For 7 crystals that contain silicon, the table shows the volume per atom and density. These were obtained from PBEsol calculations in GPAW. The mean atomic mass depends only on the formula, not on the calculations.

| crystal | volume per atom (Å³) | density (g/cm³) | mean atomic mass (u) |
|---|---|---|---|
| CaSc2Si2 (P4mm) | 28.98 | 2.13 | 37.2 |
| Ca2Si3Pb3 (P-4m2) | 23.15 | 7.05 | 98.3 |
| Si5Ge6Pb (Cm) | 22.78 | 4.76 | 65.3 |
| CdCu2SiSe4 (I-4) | 22.10 | 5.48 | 72.9 |
| Ti4TaSiGe6 (P2) | 15.59 | 7.42 | 69.7 |
| TiTaSi4 (C2/m) | 14.35 | 6.58 | 56.9 |
| TiCo2IrSi4 (Pm) | 12.37 | 7.89 | 58.8 |

Of all crystals in the table, TiCo2IrSi4 has the highest density, at 7.89 g/cm³. The lowest density belongs to CaSc2Si2, at 2.13 g/cm³. Most crystals with a larger volume per atom have a lower density. The rule is not strict. Compare Ca2Si3Pb3 with CdCu2SiSe4. The volume per atom is larger for Ca2Si3Pb3 (23.15 Å³) than for CdCu2SiSe4 (22.10 Å³). Still, the density of Ca2Si3Pb3 is higher, at 7.05 g/cm³ against 5.48 g/cm³. Density is mean atomic mass divided by volume per atom. For Ca2Si3Pb3, the volume per atom is larger than for CdCu2SiSe4. But the mean atomic mass is 98.3 u against 72.9 u. This is why Ca2Si3Pb3 is denser. The mean density is 7.30 g/cm³ for the 3 crystals that contain titanium. It is 4.86 g/cm³ for the remaining crystals.